Elastic constant C11, volume per atom and elastic constant C12 in a set of crystals with the rock-salt structure that contain phosphorus

The table covers 6 crystals with the rock-salt structure that contain phosphorus. Its columns give the elastic constant C11, volume per atom and elastic constant C12, computed with r2SCAN in the unnamed plane-wave code. The mean atomic mass is not a calculated result. It follows directly from the formula.

\begin{tabular}{lrrrr}
\hline
crystal & C11 (GPa) & mean atomic mass (u) & volume per atom (Å³) & C12 (GPa) \\
\hline
LaP & 168.87 & 84.9 & 27.98 & 29.95 \\
YP & 208.14 & 59.9 & 22.94 & 30.96 \\
ScP & 228.30 & 38.0 & 18.80 & 39.76 \\
SnP & 165.84 & 74.8 & 21.40 & 40.23 \\
TiP & 336.93 & 39.4 & 15.46 & 45.63 \\
NbP & 417.04 & 61.9 & 16.25 & 57.33 \\
\hline
\end{tabular}

- Crystals with a larger volume per atom tend to have a lower elastic constant C12. The rule is not strict.
- SnP and ScP break the pattern. With 21.40 Å³ against 18.80 Å³, SnP has the larger volume per atom. Its elastic constant C12 of 40.23 GPa is higher than the 39.76 GPa of ScP.
- The elastic constant C12 ranges from 29.95 GPa for LaP to 57.33 GPa for NbP.
- The series ScP 39.76 GPa, YP 30.96 GPa, LaP 29.95 GPa changes one element at a time, down a single group. The elastic constant C12 drops steadily along it.